FLEUR MaX-R8.1 calculations with PBE give the Fermi velocity, net spin moment per atom, degree of spin polarisation near the Fermi level and density of states near the Fermi level of the 11 crystals of the WC type listed here. The calculations use structures previously relaxed with PBEsol.

| crystal | mean Fermi velocity (×10⁵ m/s) | net moment per atom (μB) | degree of spin polarisation (%) | DOS within 0.2 eV of the Fermi level (states/eV per atom) |
|---|---|---|---|---|
| TiAu | 2.332 | 0.327 | 4.92 | 1.1 |
| AgRu | 3.353 | 0.253 | 2.37 | 1.4 |
| VC | 2.687 | 0.291 | 10.39 | 0.8 |
| ZnCo | 2.695 | 0.657 | 62.66 | 1.1 |
| FeCu | 3.813 | 1.170 | 31.58 | 0.8 |
| CuRh | 2.832 | 0.147 | 14.70 | 1.3 |
| MgCo | 2.471 | 0.652 | 64.98 | 1.3 |
| HfV | 2.413 | 0.541 | 48.06 | 1.4 |
| CoW | 3.469 | 0.210 | 15.29 | 1.0 |
| CdCo | 2.480 | 0.732 | 73.89 | 1.2 |
| FePd | 3.483 | 1.558 | 68.59 | 0.9 |

Net spin moment per atom and degree of spin polarisation near the Fermi level tend to increase together across the table. Compared with CoW, TiAu has a larger net spin moment per atom, 0.327 μB against 0.210 μB, but a lower degree of spin polarisation near the Fermi level, 4.92 % against 15.29 %. Among these crystals, FePd shows the largest net spin moment per atom and CuRh the smallest, with 1.558 μB and 0.147 μB.